# Crystals that contain iron compared by net spin moment per atom, magnetocrystalline anisotropy energy and orbital moment of the most magnetic element

We ran LDA calculations in GPAW for 8 crystals that contain iron, and the table gives their net spin moment per atom, magnetocrystalline anisotropy energy and orbital moment of the most magnetic element.

| crystal | structure | net moment per atom (μB) | magnetic anisotropy, positive for an easy axis (meV/atom) | orbital moment of the most magnetic element (μB) |
|---|---|---|---|---|
| Ti2MnAl2FePt2 | P-4m2 | 0.11 | −0.0160 | −0.0129 |
| FeCu | P4/mmm | 1.18 | 0.1852 | 0.0691 |
| Fe2CoGe | F-43m | 1.19 | 0.0000 | 0.0474 |
| MnFe | CsCl type | 1.43 | 0.0002 | 0.0407 |
| FeNi | P4/mmm | 1.45 | 0.0693 | 0.0667 |
| FePt | P4/mmm | 1.54 | 1.7150 | 0.0831 |
| MnFe2Co | P4/mmm | 1.64 | 0.0393 | 0.0574 |
| MnFe3Co2 | P-3m1 | 1.89 | −0.0186 | 0.0629 |

There is a tendency for the magnetocrystalline anisotropy energy to be higher in crystals whose orbital moment of the most magnetic element is higher. MnFe3Co2 and MnFe go against this. The orbital moment of the most magnetic element is 0.0629 μB for MnFe3Co2 and 0.0407 μB for MnFe, while the magnetocrystalline anisotropy energy is −0.0186 meV/atom for MnFe3Co2 and 0.0002 meV/atom for MnFe, so MnFe3Co2 has the lower magnetocrystalline anisotropy energy despite its higher orbital moment of the most magnetic element. For the magnetocrystalline anisotropy energy, the two ends of the table are MnFe3Co2 at −0.0186 meV/atom and FePt at 1.7150 meV/atom.